# Table of maximum shift of a host atom and defect formation energy for point defects in crystals that contain barium

This table gives calculated maximum shift of a host atom and defect formation energy for 14 point defects in crystals that contain barium. The method is PET-OMAD-S, and the calculations were done in UPET.

| crystal | crystal structure | defect | max. shift of a host atom (Å) | defect formation energy (eV) |
|---|---|---|---|---|
| BaZnGaPt | R3m | Ba vacancy, cell of 31 atoms | 0.726 | 2.0 |
| BaSrPt2Sb6 | Amm2 | Pt vacancy (site 1 of 2), cell of 29 atoms | 0.653 | 0.9 |
| BaIr2B2 | I4/mmm | C interstitial, cell of 26 atoms | 0.518 | 0.5 |
| BaSrPd4As4 | C2/m | As vacancy (site 1 of 2), cell of 29 atoms | 0.517 | 1.7 |
| Ba2ScPbO6 | Fm-3m | H interstitial, cell of 41 atoms | 0.464 | -2.3 |
| BaPtSi3 | I4mm | C interstitial, cell of 26 atoms | 0.422 | 1.4 |
| Ba2LaTaCu2O8 | P4/mmm | Ta-on-Cu antisite, cell of 28 atoms | 0.325 | -5.1 |
| KBaNa4 | P-6m2 | Ba vacancy, cell of 35 atoms | 0.258 | 0.5 |
| BaCu3O4 | Cmmm | Cu vacancy (site 2 of 2), cell of 31 atoms | 0.248 | 1.1 |
| BaAl2 | cubic Laves | Al vacancy, cell of 23 atoms | 0.204 | 0.9 |
| BaPtP | P2_13 | Pt vacancy, cell of 23 atoms | 0.162 | 1.8 |
| BaAg2As2 | I4/mmm | Ag-on-As antisite, cell of 25 atoms | 0.119 | 0.6 |
| BaMo6S8 | R-3 | Mo vacancy, cell of 29 atoms | 0.115 | 3.0 |
| BaSrZrNbO6 | F-43m | Sr-on-Ba antisite, cell of 40 atoms | 0.028 | 0.1 |

The maximum shift of a host atom ranges from 0.028 Å for the Sr-on-Ba antisite in BaSrZrNbO6 to 0.726 Å for the Ba vacancy in BaZnGaPt. No clear trend links the defect formation energies to the maximum shifts of a host atom in these data. Splitting the table helps here. The 4 crystals that contain platinum have a mean maximum shift of a host atom of 0.491 Å, the others one of 0.280 Å.